This table holds 11 zinc-doped crystals. Each row gives the maximum gap near the Fermi level, distance to the site's neighbours and change in volume per atom, calculated with PBEsol in Quantum ESPRESSO.

| crystal | crystal structure | defect | max. gap near the Fermi level (eV) | mean distance to neighbours (Å) | change in volume (%) |
|---|---|---|---|---|---|
| CaCd2P2 | P-3m1 | Zn-doped, cell of 30 atoms | 0.859 | 2.77 | -1.17 |
| AlInAs2 | P-4m2 | Zn-doped, cell of 32 atoms | 0.702 | 2.45 | -1.53 |
| Na3Sb | P6_3/mmc | Zn-doped, cell of 24 atoms | 0.278 | 3.35 | -0.92 |
| CdS | wurtzite | Zn-doped, cell of 36 atoms | 1.083 | 2.35 | -1.37 |
| K3Ta3B2O12 | P-62m | Zn-doped, cell of 40 atoms | 2.866 | 1.81 | 2.65 |
| BN | wurtzite | Zn-doped, cell of 36 atoms | 4.692 | 1.83 | 4.38 |
| MgCr2O4 | I4_1/amd | Zn-doped, cell of 28 atoms | 1.264 | 1.95 | -0.17 |
| GaAl3N4 | Pm | Zn-doped, cell of 32 atoms | 3.139 | 2.00 | 0.83 |
| LiNbO3 | R-3 | Zn-doped, cell of 40 atoms | 3.632 | 2.14 | -0.31 |
| Li2O | antifluorite | Zn-doped, cell of 24 atoms | 3.611 | 2.13 | 7.17 |
| AlGa2In2P5 | R3m | Zn-doped, cell of 30 atoms | 0.803 | 2.37 | -0.40 |

- The distance to the site's neighbours ranges from 1.81 Å for Zn-doped K3Ta3B2O12 to 3.35 Å for Zn-doped Na3Sb.
- The distance to the site's neighbours and the change in volume per atom tend to move in opposite directions. A larger distance to the site's neighbours usually goes with a smaller change in volume per atom.
- An exception is Zn-doped Na3Sb against Zn-doped AlInAs2. Its distance to the site's neighbours is larger (3.35 Å against 2.45 Å), yet its change in volume per atom is larger (-0.92 % against -1.53 %).
- The distance to the site's neighbours of Zn-doped LiNbO3 is 2.14 Å. The distance to the site's neighbours of Zn-doped Li2O is 2.13 Å, nearly the same. Yet the change in volume per atom is -0.31 % for Zn-doped LiNbO3 and 7.17 % for Zn-doped Li2O.
- The mean distance to the site's neighbours is 2.01 Å for the 4 crystals that contain oxygen and 2.45 Å for all others.